## Calculated effective hole mass and band gap of crystals that contain sulfur

The table below lists the effective hole mass and band gap of 6 crystals that contain sulfur, calculated with r2SCAN+rVV10 in VASP. The geometries had been optimized with PBE+D3(BJ) prior to the calculations reported here. Unlike the other columns, the mean atomic mass is obtained from the formula rather than from the calculations.

| crystal | hole mass (mₑ) | band gap (eV) | mean atomic mass (u) |
|---|---|---|---|
| Al2SeS (P6_3mc) | 0.53 | 1.488 | 41.25 |
| MgSnS2 (I4mm) | 0.34 | 1.461 | 51.78 |
| GaS (P6_3mc) | 0.43 | 1.798 | 50.89 |
| W2TeS3 (Pmc2_1) | 0.80 | 0.851 | 98.58 |
| ZrPtSe2S2 (Pm) | 0.70 | 0.474 | 84.73 |
| ZrHf3Se2S6 (Pm) | 0.59 | 0.860 | 81.42 |

A crystal with a higher mean atomic mass usually has a smaller band gap, with some exceptions. The comparison of GaS with Al2SeS departs from the trend: the mean atomic mass is 50.89 u for GaS and 41.25 u for Al2SeS, but the band gap is 1.798 eV and 1.488 eV, so GaS has the larger value.